Computed change in volume per atom, density of states near the Fermi level and distance to the site's neighbours, point defects in crystals that contain cobalt

The table lists the change in volume per atom, density of states near the Fermi level and distance to the site's neighbours of 16 point defects in crystals that contain cobalt, calculated with PBEsol in GPAW.

| crystal | crystal structure | defect | change in volume (%) | DOS within 0.4 eV of the Fermi level (states/eV per atom) | mean distance to neighbours (Å) |
|---|---|---|---|---|---|
| Al3Co | Cu3Au type | 11.1% Ni | 0.293 | 0.4 | 2.6832 |
| Co7Rh3 | P3m1 | 14.3% Fe | 0.856 | 1.3 | 2.5359 |
| CoNiSi4 | R-3m | 25% Ge | 4.255 | 0.2 | 2.3644 |
| TiNbCo4 | F-43m | V-doped, cell of 24 atoms | -1.161 | 1.5 | 2.7299 |
| Co3Cu3Pt2 | P-4m2 | 25% Ag | 0.443 | 1.0 | 2.5843 |
| LaCo2P2 | I4/mmm | 10% Cl | 0.128 | 0.8 | 2.4180 |
| V3Co | Pm-3n | 12.5% Ga | 1.109 | 1.0 | 2.6208 |
| Co3Pt5Si7Ge | Pm | 14.3% Al | 1.035 | 0.3 | 2.5562 |
| Fe5Co4Pt | P4/mmm | 25% Ni | -0.015 | 0.9 | 2.5946 |
| Co3Ir | P-6m2 | 25% Mn | -2.694 | 1.2 | 2.5487 |
| Fe9Co7 | Pm-3m | 11.1% Mn | -0.049 | 0.8 | 2.4373 |
| CoNi2Si6 | P-3m1 | 16.7% In | 8.460 | 0.2 | 2.5323 |
| CoP3 | Im-3 | 12.5% Zn | 2.528 | 0.2 | 2.3831 |
| Zn2Co3 | P3m1 | 16.7% Al | 4.058 | 0.8 | 2.5940 |
| NbCo2 | cubic Laves | Hf-doped, cell of 24 atoms | 0.842 | 1.5 | 2.8220 |
| TaNbCo4 | F-43m | Hf-doped, cell of 24 atoms | 0.820 | 1.4 | 2.8225 |

The largest distance to the site's neighbours belongs to Hf-doped TaNbCo4 with 2.8225 Å, the smallest distance to the site's neighbours to CoNiSi4 with 25% Ge with 2.3644 Å. Most crystals with a higher density of states near the Fermi level also have a larger distance to the site's neighbours, with some exceptions. Compare Co7Rh3 with 14.3% Fe and Al3Co with 11.1% Ni. With 1.3 states/eV per atom, the density of states near the Fermi level of Co7Rh3 with 14.3% Fe is higher than the 0.4 states/eV per atom of Al3Co with 11.1% Ni, yet its distance to the site's neighbours, 2.5359 Å, is smaller than 2.6832 Å. Splitting the table by whether the crystals contain niobium gives a mean distance to the site's neighbours of 2.7915 Å for those 3 and 2.5271 Å for the others.